## Table of volume per atom and density for crystals of space group P2

This table holds calculated values for 10 crystals of space group P2. It gives their volume per atom and density. CHGNet 0.3.0 in the chgnet package was used. The calculations do not give the mean atomic mass. The formula does.

```
crystal       volume per atom (Å³)  mean atomic mass (u)  density (g/cm³)
Ga8As5P3                      22.5                  64.1            4.728
ZrHfTiMoO8                    13.6                  45.1            5.523
Y2Sc2AlIn3N8                  12.8                  47.0            6.085
Hf2TiVO8                      12.9                  48.6            6.269
TaNbIn2O8                     12.6                  52.6            6.942
MgZnW2O8                      11.5                  48.8            7.028
MgCdW2O8                      12.4                  52.7            7.048
MgCuW2O8                      11.4                  48.6            7.098
MgHgW2O8                      12.8                  60.0            7.811
Hf2SiSnO8                     11.2                  52.6            7.820
```

Crystals with a higher density mostly have a smaller volume per atom. MgHgW2O8 is an exception. Its density is higher than that of MgZnW2O8 (7.811 g/cm³ against 7.028 g/cm³). But its volume per atom is larger: 12.8 Å³ against 11.5 Å³.

Why is MgHgW2O8 denser than MgZnW2O8 although its atoms take more room? Its atoms are heavier on average: 60.0 u against 48.8 u. Density is mean atomic mass over volume per atom, so this decides it. The largest value of the volume per atom is 22.5 Å³, for Ga8As5P3. The smallest is 11.2 Å³, for Hf2SiSnO8.